**Table of volume per atom and density for crystals that contain bismuth**

This entry records volume per atom and density of 9 crystals that contain bismuth. The values were calculated with PBE, using the unnamed plane-wave code. Unlike the other columns, the mean atomic mass followed directly from the formula. Measured volumes are usually slightly smaller than those from PBE, so the calculated densities are slightly too low.

| crystal | structure | volume per atom (Å³) | density (g/cm³) | mean atomic mass (u) |
|---|---|---|---|---|
| BiO5 | P4/mmm | 14.4 | 5.56 | 48 |
| Bi4Te3 | P-43m | 39.3 | 7.36 | 174 |
| Bi2Se3 | P4mm | 29.4 | 7.39 | 131 |
| BiN | Pmm2 | 22.8 | 8.13 | 111 |
| BiTe | P6mm | 32.5 | 8.59 | 168 |
| BBi | zinc blende | 21.1 | 8.66 | 110 |
| B2Bi3 | F-43m | 23.9 | 9.02 | 130 |
| Bi3H2 | R-3m | 22.0 | 9.51 | 126 |
| Ta2Bi2O | P4/mmm | 20.6 | 12.85 | 159 |

In most pairs of crystals, the one with the higher mean atomic mass also had the larger volume per atom. The comparison of Ta2Bi2O with BiN ran the other way. With 159 u against 111 u, Ta2Bi2O had the higher mean atomic mass, yet its volume per atom of 20.6 Å³ was smaller than the 22.8 Å³ of BiN. Of the crystals listed, Bi4Te3 had the largest volume per atom, 39.3 Å³, and BiO5 the smallest volume per atom, 14.4 Å³.